# Table of band gap and formation energy for crystals that contain sulfur

Here you find calculated band gap and formation energy for 15 crystals that contain sulfur. The method is PBE+D3(BJ), and the program is CP2K.

\begin{tabular}{lrrr}
\hline
crystal & structure & band gap (eV) & formation energy (eV/atom) \\
\hline
InSbS3 & C2/m & 0.000 & -0.4988 \\
AlIn2Te2S2 & P3m1 & 0.000 & -0.4475 \\
Ga2Ag2Se3S & P3m1 & 0.000 & 0.0159 \\
InAuSeS & R3m & 0.000 & -0.2700 \\
ZnHgTeS & P3m1 & 0.000 & -0.2637 \\
Bi2Sb2Te5S & Pm & 0.174 & -0.2150 \\
Al2Ga4Tl6Se9S3 & Cm & 0.194 & -0.3600 \\
Zn3SO2 & Imm2 & 0.519 & -1.2095 \\
LiAgS & half-Heusler & 0.597 & -0.7467 \\
La4Te3S3 & R3m & 0.836 & -1.7694 \\
Zn6Cd2Te2SeS5 & Cmm2 & 0.898 & -0.6764 \\
GaS & P6\_3/mmc & 1.499 & -0.7843 \\
MgZn3Se2S2 & Fmm2 & 1.778 & -0.8963 \\
ZnS & R3m & 2.114 & -0.9108 \\
ZnSO4 & F-43m & 4.017 & -1.2177 \\
\hline
\end{tabular}

The formation energy spans from −1.7694 eV/atom for La4Te3S3 to 0.0159 eV/atom for Ga2Ag2Se3S. As a rule, a higher formation energy comes with a smaller band gap. There may be exceptions. Take Bi2Sb2Te5S and InSbS3. The formation energy of Bi2Sb2Te5S is higher (−0.2150 eV/atom vs. −0.4988 eV/atom), but its band gap is larger (0.174 eV vs. 0.000 eV). This goes against the trend. Zn3SO2 and ZnSO4 have almost the same formation energy, −1.2095 eV/atom and −1.2177 eV/atom. Their band gap differs clearly: 0.519 eV for Zn3SO2, 4.017 eV for ZnSO4.